## Young's modulus and volume per atom of crystals of three elements

Below are Young's modulus and volume per atom of 10 crystals of three elements. None of the values is measured. They were computed in MACE 0.3.16 with MACE-MPA-0.

\begin{tabular}{lrrr}
\hline
crystal & structure & Young's modulus (GPa) & volume per atom (Å³) \\
\hline
Ti2GeO6 & C2 & 39.5 & 18.18 \\
Sr4BiSb & Cmcm & 43.8 & 38.68 \\
CuAuSn2 & Imm2 & 51.9 & 21.71 \\
TaNb5N6 & P3m1 & 120.3 & 12.90 \\
Al2CoCu & R3m & 121.6 & 13.32 \\
ZrTaSi2 & Pmmm & 145.2 & 16.84 \\
MnFeMo2 & P4/mmm & 151.2 & 13.38 \\
TiNbO4 & P4/mmm & 160.0 & 10.20 \\
MgTiO3 & R3c & 195.3 & 10.60 \\
HfTaC2 & P4/mmm & 560.5 & 11.79 \\
\hline
\end{tabular}

The volume per atom and the Young's modulus tend to move in opposite directions. Crystals with a larger volume per atom mostly have a lower Young's modulus. ZrTaSi2 and TaNb5N6 form an exception. ZrTaSi2 has a larger volume per atom (16.84 Å³ against 12.90 Å³). Its Young's modulus is higher all the same (145.2 GPa against 120.3 GPa). HfTaC2 and TiNbO4 form another exception. HfTaC2 has the larger volume per atom, at 11.79 Å³ against 10.20 Å³. Yet its Young's modulus is higher, at 560.5 GPa against 160.0 GPa. No crystal here exceeds Sr4BiSb in volume per atom, at 38.68 Å³. None falls below TiNbO4, at 10.20 Å³.